Silicon vacancies: defect formation energy, maximum shift of a host atom and outward shift of the neighbours

For 7 silicon vacancies, the defect formation energy, maximum shift of a host atom and outward shift of the neighbours were calculated with SevenNet-0, using SevenNet. The results are given in the following table.

```
crystal,crystal structure,defect,defect formation energy (eV),max. shift of a host atom (Å),mean outward shift of neighbours (Å)
Si3H,–,"Si vacancy (site 2 of 3), sheet, cell of 31 atoms",2.19,1.6,-0.575
TiSi2O6,C222,"Si vacancy, cell of 35 atoms",13.42,1.0,-0.255
Lu2TaNbSi4O16,P-4m2,"Si vacancy (site 1 of 3), cell of 23 atoms",10.02,0.9,-0.237
HfTaSi,Pnma,"Si vacancy, cell of 23 atoms",3.54,0.2,-0.054
Si4Ge,R3m,"Si vacancy (site 4 of 8), cell of 29 atoms",1.43,0.2,-0.213
Nb3WSi8,Immm,"Si vacancy (site 3 of 3), cell of 35 atoms",1.13,0.1,-0.025
Rh3Si2,P-3m1,"Si vacancy, −1% biaxial strain in the (0001) plane, cell of 29 atoms",2.82,0.1,-0.032
```

In most cases, a larger outward shift of the neighbours was accompanied by a smaller maximum shift of a host atom.

Defect energies were computed for the neutral state, taking the pure elements as the reference for atoms added or removed.